Below are defect formation energy, outward shift of the neighbours and maximum shift of a host atom of 13 indium vacancies. All values come from PET-OMat-S calculations run in UPET 0.3.1.

<table>
<tr><th>crystal</th><th>crystal structure</th><th>defect</th><th>defect formation energy (eV)</th><th>mean outward shift of neighbours (Å)</th><th>max. shift of a host atom (Å)</th></tr>
<tr><td>In2O3</td><td>Ia-3</td><td>In vacancy (site 1 of 2), cell of 39 atoms</td><td>8.6</td><td>0.18</td><td>0.2</td></tr>
<tr><td>AlIn3O6</td><td>R3</td><td>In vacancy (site 1 of 3), cell of 39 atoms</td><td>7.8</td><td>0.18</td><td>0.2</td></tr>
<tr><td>AlIn3N4</td><td>P3m1</td><td>In vacancy (site 2 of 3), cell of 31 atoms</td><td>5.8</td><td>0.19</td><td>0.2</td></tr>
<tr><td>Ga2In5P7</td><td>Imm2</td><td>In vacancy (site 3 of 3), cell of 27 atoms</td><td>3.9</td><td>-0.48</td><td>0.8</td></tr>
<tr><td>Al2GaIn2P5</td><td>R3m</td><td>In vacancy (site 2 of 2), cell of 29 atoms</td><td>3.7</td><td>-0.25</td><td>0.3</td></tr>
<tr><td>AlGa2In2N5</td><td>R3m</td><td>In vacancy (site 2 of 2), cell of 39 atoms</td><td>2.7</td><td>0.11</td><td>0.1</td></tr>
<tr><td>InAs</td><td>wurtzite</td><td>In vacancy, cell of 35 atoms</td><td>2.6</td><td>-0.29</td><td>0.3</td></tr>
<tr><td>Al3InSb4</td><td>Amm2</td><td>In vacancy, cell of 31 atoms</td><td>2.2</td><td>-0.39</td><td>0.4</td></tr>
<tr><td>GaInAsP</td><td>P3m1</td><td>In vacancy (next to 4 As), cell of 31 atoms</td><td>2.2</td><td>-0.37</td><td>0.4</td></tr>
<tr><td>Al2Ga2In3Sb7</td><td>R3m</td><td>In vacancy (site 2 of 3), cell of 41 atoms</td><td>1.9</td><td>-0.42</td><td>0.5</td></tr>
<tr><td>AlIn2P3</td><td>P-3m1</td><td>In vacancy, cell of 23 atoms</td><td>1.8</td><td>0.05</td><td>0.1</td></tr>
<tr><td>In5Sb2AsP2</td><td>R3m</td><td>In vacancy (next to 1 As and 3 Sb), cell of 29 atoms</td><td>1.7</td><td>-0.56</td><td>0.6</td></tr>
<tr><td>In3Ni2</td><td>P-3m1</td><td>In vacancy (11-fold site), cell of 29 atoms</td><td>1.1</td><td>-0.09</td><td>0.3</td></tr>
</table>

Where the outward shift of the neighbours is larger, the maximum shift of a host atom is smaller in most cases. The In vacancy in In2O3 and the In vacancy in AlIn2P3 run against this: the In vacancy in In2O3 has the larger outward shift of the neighbours (0.18 Å against 0.05 Å), yet its maximum shift of a host atom is larger, 0.2 Å against 0.1 Å. For each defect: neutral charge, atoms added or removed via the pure elements.